**Crystals that contain sulfur: Young's modulus, bulk modulus and effective hole mass**

Calculations with PBEsol in GPAW gave the Young's modulus, bulk modulus and effective hole mass listed here for 10 crystals that contain sulfur.

| crystal | structure | Young's modulus (GPa) | bulk modulus (GPa) | hole mass (mₑ) |
|---|---|---|---|---|
| YAgSO | Pmm2 | 95.7 | 77.01 | 1.040 |
| CdZnS2 | R3m | 64.1 | 68.51 | 0.331 |
| Zn2HgSeS2 | Imm2 | 67.7 | 67.93 | 0.184 |
| Zn3Cd3Se2S4 | P3m1 | 59.7 | 64.70 | 0.316 |
| Zn2TeS | R3m | 72.3 | 60.56 | 0.193 |
| Cd4TeSeS2 | I-42m | 43.5 | 53.98 | 0.178 |
| KYS2 | R-3m | 75.1 | 47.51 | 0.539 |
| CsBiS2 | R-3m | 57.5 | 41.21 | 0.721 |
| GaInSeS | Pmn2_1 | 58.7 | 36.29 | 0.397 |
| SiGeSn2Se4S4 | C2 | 25.8 | 17.24 | 0.662 |

Of all entries, YAgSO has the largest effective hole mass (1.040 mₑ) and Cd4TeSeS2 the smallest (0.178 mₑ). No clear connection between the bulk modulus and the effective hole mass appears in these data. Not all crystals listed here are known to be makeable, and calculations of this kind cannot show it. Some exist only on paper.